For this exercise we calculated the density of states near the Fermi level and work function of 9 films that contain cadmium with PBEsol, using VASP, and collected the results in the table.

```
crystal           crystal structure                     film  DOS within 0.2 eV of the Fermi level (states/eV per atom)  work function (eV)
ZrCd2(110)                   I4/mmm                   11.0 Å                                                      0.790                4.00
Cd3Cu2O5(001)                     –  12 Å, Cu at the surface                                                      0.710                6.00
Zr3Cd(111)               Cu3Au type                    7.6 Å                                                      1.510                4.07
InCd3(010)                     Immm                    5.5 Å                                                      0.399                4.10
Li5Cd2Pd7(11-20)                  –  10 Å, Cd at the surface                                                      0.373                4.35
NbCd3(111)               Cu3Au type                   12.2 Å                                                      1.052                4.17
La2MgCd(110)                      –  11 Å, Mg at the surface                                                      1.120                2.97
Cd3Se2S(11-20)                P-3m1                    5.9 Å                                                      0.344                5.00
La2CdPd2(101)                P4/mbm                    7.0 Å                                                      0.880                3.03
```

Of the crystals in the table, Cd3Cu2O5(001) has the largest work function, 6.00 eV, and La2MgCd(110) has the smallest, 2.97 eV. Compare the work function with the density of states near the Fermi level: where the first is larger, the second is usually lower. Compare Cd3Cu2O5(001) with Li5Cd2Pd7(11-20). Although Cd3Cu2O5(001) has the larger work function of the two (6.00 eV against 4.35 eV), its density of states near the Fermi level of 0.710 states/eV per atom is higher than the 0.373 states/eV per atom of Li5Cd2Pd7(11-20). Zr3Cd(111) (4.07 eV) and InCd3(010) (4.10 eV) are close in work function, yet they stand well apart in density of states near the Fermi level, at 1.510 states/eV per atom and 0.399 states/eV per atom.